**Computed defect formation energy and outward shift of the neighbours for a set of point defects in crystals that contain sulfur**

The entries of the following table give the defect formation energy and outward shift of the neighbours of 13 point defects in crystals that contain sulfur, as computed with r2SCAN+D4 in the unnamed code.

<table>
<tr><th>crystal</th><th>crystal structure</th><th>defect</th><th>defect formation energy (eV)</th><th>mean outward shift of neighbours (Å)</th></tr>
<tr><td>Zn3Cd2SeS4</td><td>R3m</td><td>Zn vacancy (next to 4 S), cell of 39 atoms</td><td>4.4</td><td>0.04</td></tr>
<tr><td>Zn7Te4S3</td><td>Imm2</td><td>S vacancy (site 2 of 2), cell of 27 atoms</td><td>3.8</td><td>-0.04</td></tr>
<tr><td>MgCd5S6</td><td>P3m1</td><td>Cd vacancy (site 3 of 5), cell of 47 atoms</td><td>4.6</td><td>-0.05</td></tr>
<tr><td>KBiS2</td><td>R-3m</td><td>Bi vacancy, cell of 27 atoms</td><td>4.9</td><td>0.17</td></tr>
<tr><td>Zn3HgS4</td><td>P-4m2</td><td>Hg vacancy, +1.2% biaxial strain in the (001) plane, cell of 31 atoms</td><td>2.8</td><td>-0.19</td></tr>
<tr><td>CdSbS2Br</td><td>C2/m</td><td>Sb vacancy, cell of 29 atoms</td><td>3.7</td><td>0.09</td></tr>
<tr><td>Zn4SeS3</td><td>P-43m</td><td>Se vacancy, cell of 31 atoms</td><td>4.0</td><td>-0.39</td></tr>
<tr><td>Zn4Cd2Te3S3</td><td>Cm</td><td>Te vacancy (site 1 of 3), cell of 35 atoms</td><td>2.9</td><td>-0.10</td></tr>
<tr><td>MgCdS2</td><td>P3m1</td><td>Cd vacancy, cell of 35 atoms</td><td>4.8</td><td>-0.07</td></tr>
<tr><td>Zn2Cd2SeS3</td><td>P3m1</td><td>Cd-on-Zn antisite (site 3 of 4), cell of 48 atoms</td><td>0.2</td><td>0.16</td></tr>
<tr><td>In4Te2SeS</td><td>P3m1</td><td>S vacancy, cell of 31 atoms</td><td>3.1</td><td>-0.18</td></tr>
<tr><td>Ga3InS4</td><td>P3m1</td><td>S vacancy (site 4 of 4), cell of 31 atoms</td><td>2.1</td><td>-0.22</td></tr>
<tr><td>In4TeSe2S</td><td>P3m1</td><td>Se-on-S antisite (site 1 of 2), cell of 48 atoms</td><td>0.1</td><td>0.06</td></tr>
</table>

No clear relation between the outward shift of the neighbours and the defect formation energy is apparent in this table.